For 16 crystals of three elements, the table gives the maximum zone-centre phonon frequency without LO shift, Debye temperature and bulk modulus. The values come from calculations with PBEsol, carried out in the unnamed code.

| crystal | max. phonon at Γ, no LO shift (cm⁻¹) | elastic Debye temperature (K) | bulk modulus (GPa) |
|---|---|---|---|
| HfAu7Pt (Imm2) | 146.2 | 150.05 | 176.25 |
| Ga5As4P (Imm2) | 353.5 | 349.78 | 72.19 |
| HfCuN2 (P3m1) | 650.0 | 408.73 | 204.12 |
| V2W3C5 (P-6m2) | 745.8 | 659.37 | 359.92 |
| Sn5PbTe6 (C2/m) | 119.2 | 217.64 | 46.59 |
| WMoC (I-4m2) | 764.0 | 546.20 | 318.07 |
| TiWO5 (Pmn2_1) | 977.6 | 437.09 | 151.83 |
| NbCo6Mo (P-6m2) | 308.7 | 559.76 | 280.86 |
| SrIn2Ag (P4/mmm) | 136.2 | 190.59 | 46.80 |
| CdSn5S6 (C2/m) | 228.3 | 255.20 | 59.32 |
| Y6Al2N (Fm-3m) | 422.6 | 358.61 | 66.46 |
| Ta3Al2W3 (R32) | 322.8 | 345.21 | 224.80 |
| In4PN3 (P-43m) | 488.3 | 331.37 | 109.86 |
| Ti3NbGe2 (I4mm) | 355.1 | 409.63 | 152.47 |
| In7Au4Sb (P-43m) | 146.8 | 157.54 | 71.06 |
| WSi3O8 (Immm) | 904.2 | 836.11 | 283.44 |

The Debye temperature is highest for WSi3O8 (836.11 K). It is lowest for HfAu7Pt (150.05 K). On the whole, the crystals with the higher maximum zone-centre phonon frequency without LO shift are also those with the higher Debye temperature.

Compare In4PN3 with NbCo6Mo. The maximum zone-centre phonon frequency without LO shift is 488.3 cm⁻¹ for In4PN3 and 308.7 cm⁻¹ for NbCo6Mo. The Debye temperature, however, is 331.37 K for In4PN3 and 559.76 K for NbCo6Mo, so it is lower for In4PN3. Of the crystals in the table, 5 contain tungsten. Their Debye temperature averages 564.80 K, against 308.08 K for the others.